We ran r2SCAN+rVV10 calculations in VASP 6.6.1 for 8 crystals that contain sulfur, and the table gives their mean nearest-neighbour distance, band gap and formation energy.

```
crystal    structure  mean nearest-neighbour distance (Å)  band gap (eV)  formation energy (eV/atom)
Pb8Se7S         Pmmm                                3.038            0.5                     -0.6977
TaSnSe2S2      P-3m1                                2.583            0.0                     -0.7303
HS         rock salt                                2.125            0.0                      1.1910
GeSnS2        P2_1/c                                2.477            1.3                     -0.4417
SO2             Aea2                                1.439            2.8                     -1.1518
Ta4TeS7          R3m                                2.495            0.0                     -1.1472
YAgS2        P-42_1m                                2.628            1.6                     -1.6268
ReWTe3S         P3m1                                2.612            0.0                     -0.0615
```

Of all entries, Pb8Se7S has the largest mean nearest-neighbour distance (3.038 Å) and SO2 the smallest mean nearest-neighbour distance (1.439 Å). We see no clear relation between the mean nearest-neighbour distance and the formation energy here. Compare YAgS2 and ReWTe3S. Their mean nearest-neighbour distances are nearly equal (2.628 Å against 2.612 Å), yet the formation energy of YAgS2 is -1.6268 eV/atom and that of ReWTe3S is -0.0615 eV/atom.